Overview of the calculated median optical transition energy and band gap of crystals that contain calcium

The table reports median optical transition energy and band gap for 10 crystals that contain calcium. These values were not measured but calculated, with PBEsol in VASP.

| crystal | structure | median optical transition energy (eV) | band gap (eV) |
|---|---|---|---|
| CaHF | P-43m | 8.46 | 3.57 |
| CaHF | P4_222 | 8.26 | 3.21 |
| CaHF | P4/nmm | 8.47 | 2.44 |
| CaWSe4 | I4_1/a | 2.80 | 0.32 |
| CaHF | half-Heusler | 8.49 | 4.53 |
| SrCaSn2O6 | P4/mmm | 8.07 | 1.49 |
| CaAg2S2 | P-3m1 | 4.84 | 0.77 |
| CaNbVO6 | Cm | 6.18 | 2.61 |
| SrCaZr2O6 | P4/mmm | 7.39 | 3.28 |
| CaAu2SiS4 | I222 | 5.13 | 0.91 |

A broad positive relation between band gap and median optical transition energy is seen: the crystals with a larger band gap mostly show a higher median optical transition energy. One deviation is seen for SrCaZr2O6 compared with CaHF (P4/nmm): the band gap is larger for SrCaZr2O6 (3.28 eV) than for CaHF (P4/nmm) (2.44 eV), whereas the median optical transition energy of SrCaZr2O6 (7.39 eV) is lower than that of CaHF (P4/nmm) (8.47 eV). Averaged over the 4 crystals that contain fluorine, the median optical transition energy is 8.42 eV. For the other crystals, the average is 5.73 eV.

Calculations of this kind do not show whether all of these crystals can be made, and some of them exist only on paper.